Table of band gaps for crystals of space group P-3m1 that contain selenium

Calculations with PBEsol in FLEUR MaX-R8.1 yield the band gaps of 9 crystals of space group P-3m1 that contain selenium, which the table collects. The geometries come from an earlier relaxation with rev-vdW-DF2. The mean atomic mass is not a result of the calculations but follows directly from the formula.

```
crystal      mean atomic mass (u)  band gap (eV)
MoTeSe                     100.84          0.428
WMoSe4                      99.28          0.835
CrPtSe4                     93.83          0.000
VPtSe4                      93.65          0.000
Sc2GeSb2Se7                 79.90          0.349
Sn5Se6S4                    79.71          0.372
MoSn2Se4S2                  79.26          0.000
Mo5Se6S4                    72.12          0.000
Sc2Ge2Se5                   70.00          0.704
```

Knowing the band gap of a crystal here says little about its mean atomic mass. As a rule, PBEsol underestimates band gaps relative to measurement.